## Data for crystals of space group I4/mmm: bulk modulus, linear thermal expansion coefficient at 300 K and shear modulus

Values of bulk modulus, linear thermal expansion coefficient at 300 K and shear modulus are given for 18 crystals of space group I4/mmm. They were obtained from PBEsol calculations run in VASP.

```
crystal   bulk modulus (GPa)  linear thermal expansion at 300 K (×10⁻⁶/K)  shear modulus (GPa)
ZrHf2C3               248.58                                         5.30               184.20
Zr2HfC3               242.13                                         5.35               176.22
Zr2TaC3               268.76                                         5.47               200.00
LuOs2Si2              192.61                                         6.22                84.68
YRu2Ge2               148.74                                         7.82                61.92
Hf2Hg                 126.06                                         8.25                49.56
BaIr2P2               110.46                                         9.06                56.00
VAl3                  127.62                                        10.01               104.76
BaRh2P2                96.78                                        10.91                53.52
La2Bi                  53.06                                        11.18                30.10
Sr2ZnN2                72.31                                        11.19                37.46
Sc2Al5Rh              109.75                                        13.00                73.56
ScCu2                 114.66                                        13.50                47.90
SrPd2Si2              102.69                                        13.62                47.37
LaNi2P2               138.87                                        13.97                85.52
BaZn2P2                62.29                                        16.88                34.46
TlNi2S2                57.32                                        21.75                20.25
Rb2HgO2                28.22                                        28.79                12.41
```

The table shows a broad positive relation between bulk modulus and shear modulus: a higher bulk modulus usually accompanies a higher shear modulus. The trend does not hold for Hf2Hg relative to Sc2Al5Rh: bulk modulus 126.06 GPa against 109.75 GPa, shear modulus 49.56 GPa against 73.56 GPa. The crystal with the higher bulk modulus thus has the lower shear modulus. No crystal in the table exceeds Zr2TaC3 in bulk modulus (268.76 GPa), and none falls below Rb2HgO2 (28.22 GPa).